For 12 crystals of space group Pm-3m, the shear modulus, mean nearest-neighbour distance, Debye temperature and bulk modulus are given in the following table. The values were obtained from calculations with PBEsol in VASP.

```
crystal   shear modulus (GPa)  mean nearest-neighbour distance (Å)  elastic Debye temperature (K)  bulk modulus (GPa)
Li4ClF3                    37                                 2.19                            596                55.1
Ti3InN                     34                                 2.25                            322               166.9
ScZr3N4                   167                                 2.27                            727               258.4
Zr3VC4                    173                                 2.28                            743               244.2
Sr3CdF8                    32                                 2.41                            346                81.0
Y3ScS4                     49                                 2.70                            399               104.3
Zn3SnTe4                   30                                 2.92                            236                59.1
La3ScP4                    47                                 2.92                            351                79.5
CaPb3S4                    33                                 2.92                            254                60.7
K3AgBr4                     9                                 3.15                            167                20.6
Sr4TeSe3                   27                                 3.16                            249                42.2
Sr4Te3O                    25                                 3.20                            235                39.1
```

Of all crystals in the table, ScZr3N4 has the highest bulk modulus, 258.4 GPa, while K3AgBr4 has the lowest bulk modulus, 20.6 GPa. It can be seen that bulk modulus and shear modulus mostly rise together: the crystals with a higher bulk modulus usually have a higher shear modulus.

The trend does not hold everywhere. Compared with Li4ClF3, Sr3CdF8 has a higher bulk modulus (81.0 GPa against 55.1 GPa), but its shear modulus is lower (32 GPa against 37 GPa). A mean bulk modulus of 46.8 GPa is found for the 3 crystals that contain tellurium, and one of 119.0 GPa for all the others.